This table summarises the minimum direct gap, minimum optical phonon frequency and maximum zone-centre phonon frequency without LO shift of 10 crystals that contain magnesium. The values are not measured but were calculated with PBE in SIESTA.

| crystal | structure | minimum direct gap (eV) | min. optical phonon at Γ (cm⁻¹) | max. phonon at Γ, no LO shift (cm⁻¹) |
|---|---|---|---|---|
| MgHgSe2 | R3m | 0.4 | 13.7 | 261.44 |
| Mg2HgTe2Se | I-4m2 | 0.9 | 34.0 | 284.55 |
| Mg4Te3Se | P-4m2 | 2.2 | 47.5 | 296.31 |
| MgZnSe2 | P-4m2 | 1.8 | 79.3 | 307.19 |
| Mg3Te2Se | P6_3mc | 2.0 | 32.9 | 311.14 |
| Mg2SeS | P-4m2 | 2.8 | 104.4 | 322.45 |
| Mg3P2 | P-3m1 | 1.7 | 167.2 | 336.52 |
| KMgF3 | cubic perovskite | 7.2 | 133.6 | 441.76 |
| Mg3NF3 | Pm-3m | 3.5 | 194.1 | 559.37 |
| MgSiN2 | I-42d | 3.7 | 288.3 | 850.09 |

Crystals with a larger minimum direct gap tend, on the whole, to have a higher maximum zone-centre phonon frequency without LO shift as well. Mg4Te3Se departs from this trend. Its minimum direct gap is larger than that of Mg3P2 (2.2 eV against 1.7 eV), yet its maximum zone-centre phonon frequency without LO shift is lower (296.31 cm⁻¹ against 336.52 cm⁻¹). KMgF3 stands at the upper end of the range, with a minimum direct gap of 7.2 eV, and MgHgSe2 at the lower end, with 0.4 eV. Separating out the 6 crystals that contain selenium gives a mean minimum direct gap of 1.7 eV for this group and 4.0 eV for the others.